We calculated effective hole mass, effective electron mass and minimum direct gap for 17 crystals that contain oxygen with TPSS, using VASP, and put the results in the table below. The geometries come from an earlier relaxation with PBE. The mean atomic mass is fixed by the formula alone and isn't an output of the calculations.

```
crystal             hole mass (mₑ)  electron mass (mₑ)  mean atomic mass (u)  minimum direct gap (eV)
TaBiO4 (Cmmm)                  0.4               0.639                    76                    1.915
TiSnPb2O6 (P4/mmm)             0.5               0.289                    68                    2.264
ZrHf2Pb3O9 (Pm)                0.6               0.333                    81                    2.853
HfSnPb2O6 (Pmm2)               0.7               0.423                    81                    2.369
BiSbO4 (Cmmm)                  0.7               0.365                    66                    1.903
ScAl3O6 (P-3m1)                0.8               0.396                    22                    4.201
Zn3Ga2O6 (R3m)                 0.9               0.171                    39                    0.933
CsYSO (Pmm2)                   0.9               0.460                    67                    1.821
La4Zr3O12 (R-3)                1.2               1.585                    54                    4.109
CsInSO (Pmm2)                  1.2               0.323                    74                    0.748
Sc2ZrHfO7 (Cmc2_1)             1.5               2.401                    43                    3.265
LuAl2GaO6 (R3)                 1.6               0.351                    39                    4.307
LaFe2BiO6 (R3)                 2.1               2.071                    56                    0.524
MgGeO3 (C2/c)                  2.1               0.336                    29                    2.601
AlInCdO4 (R3m)                 2.8               0.210                    45                    1.097
SiGeO4 (P2_1)                  2.9               0.608                    27                    4.053
NaLiAl2O4 (Pc)                 3.0               0.438                    18                    4.505
```

- The range of effective hole mass runs from 0.4 mₑ for TaBiO4 up to 3.0 mₑ for NaLiAl2O4.
- Crystals with a larger effective hole mass mostly have a lower mean atomic mass.
- LaFe2BiO6 and ScAl3O6 don't follow the trend. The effective hole mass of LaFe2BiO6 is 2.1 mₑ, that of ScAl3O6 0.8 mₑ, yet LaFe2BiO6 has the higher mean atomic mass: 56 u against 22 u.
- The 3 crystals that contain lead have a mean effective hole mass of 0.6 mₑ, the rest 1.6 mₑ.